**Calculated lattice parameter a and density of crystals with the rock-salt structure**

The table lists the lattice parameter a and density of 15 crystals with the rock-salt structure. All values were calculated with PBE in VASP.

```json
[
  {"crystal": "MgS", "a (Å)": 5.22, "density (g/cm³)": 2.6},
  {"crystal": "RbCu", "a (Å)": 7.17, "density (g/cm³)": 2.7},
  {"crystal": "SeF", "a (Å)": 5.19, "density (g/cm³)": 4.6},
  {"crystal": "CaRu", "a (Å)": 5.67, "density (g/cm³)": 5.1},
  {"crystal": "TeF", "a (Å)": 5.48, "density (g/cm³)": 5.9},
  {"crystal": "ZrH", "a (Å)": 4.60, "density (g/cm³)": 6.3},
  {"crystal": "GaCu", "a (Å)": 5.10, "density (g/cm³)": 6.7},
  {"crystal": "CoC", "a (Å)": 4.00, "density (g/cm³)": 7.4},
  {"crystal": "SmNb", "a (Å)": 5.97, "density (g/cm³)": 7.6},
  {"crystal": "NiH", "a (Å)": 3.72, "density (g/cm³)": 7.7},
  {"crystal": "CaOs", "a (Å)": 5.80, "density (g/cm³)": 7.8},
  {"crystal": "TaBr", "a (Å)": 5.43, "density (g/cm³)": 10.8},
  {"crystal": "PtGe", "a (Å)": 5.21, "density (g/cm³)": 12.6},
  {"crystal": "WPb", "a (Å)": 5.67, "density (g/cm³)": 14.2},
  {"crystal": "BeOs", "a (Å)": 4.52, "density (g/cm³)": 14.3}
]
```

Of all the crystals, BeOs has the highest density. It is 14.3 g/cm³. At the other end stands MgS, with 2.6 g/cm³. The lattice parameter a and the density show no clear relation in this table. MgS and PtGe are almost alike in lattice parameter a, with 5.22 Å and 5.21 Å. In density they are clearly apart, with 2.6 g/cm³ and 12.6 g/cm³. The volumes here come from PBE. They are usually slightly larger than measured, so the densities are slightly low.